Crystals that contain iron compared by Fermi velocity and degree of spin polarisation near the Fermi level

Take 10 crystals that contain iron. Their Fermi velocity and degree of spin polarisation near the Fermi level were worked out with r2SCAN+rVV10 in VASP 6.6.1, and that is what the table shows. Unlike the other columns, the mean atomic mass follows from the formula alone.

| crystal | structure | mean Fermi velocity (×10⁵ m/s) | degree of spin polarisation (%) | mean atomic mass (u) |
|---|---|---|---|---|
| FeCl2 | R-3m | 1.64 | 100.0 | 42 |
| SrFeO2 | P4/mmm | 3.08 | 62.6 | 44 |
| FeNi | P4/mmm | 5.37 | 56.0 | 57 |
| FeCoNi2 | Heusler | 3.92 | 67.5 | 58 |
| MnFeSe2 | P-4m2 | 3.63 | 2.4 | 67 |
| Fe2CoPd | P3m1 | 3.79 | 54.9 | 69 |
| ZnFeSe2 | P-4m2 | 2.35 | 99.9 | 70 |
| FeRu | CsCl type | 3.15 | 64.6 | 78 |
| MnFePd2 | I-4m2 | 4.63 | 25.6 | 81 |
| FeNi2Pt | Pmmm | 3.53 | 58.5 | 92 |

If you run down the column, FeCl2 has the highest degree of spin polarisation near the Fermi level at 100.0 %, and MnFeSe2 has the lowest at 2.4 %. Looking across the table, a higher Fermi velocity tends to come with a lower degree of spin polarisation near the Fermi level. An exception is FeNi: its Fermi velocity is higher than that of MnFeSe2 (5.37 ×10⁵ m/s against 3.63 ×10⁵ m/s), yet its degree of spin polarisation near the Fermi level is higher (56.0 % against 2.4 %).